## Comparing elastic constant C12 and Poisson's ratio among crystals with the rock-salt structure

Using VASP with PBE, the elastic constant C12 and Poisson's ratio were calculated for 11 crystals with the rock-salt structure, and the results are gathered in the table.

| crystal | C12 (GPa) | Poisson's ratio |
|---|---|---|
| NaH | 13.1 | 0.17 |
| MgO | 91.1 | 0.19 |
| RbH | 5.0 | 0.20 |
| EuO | 47.0 | 0.23 |
| LaP | 27.5 | 0.24 |
| LaN | 81.6 | 0.27 |
| RbF | 12.7 | 0.28 |
| MoC | 171.7 | 0.29 |
| AlAs | 42.9 | 0.32 |
| SnO | 68.4 | 0.38 |
| AsSe | 36.7 | 0.39 |

The Poisson's ratio spans from 0.17 for NaH up to 0.39 for AsSe. Within this table, the elastic constant C12 and the Poisson's ratio show no clear relation to each other.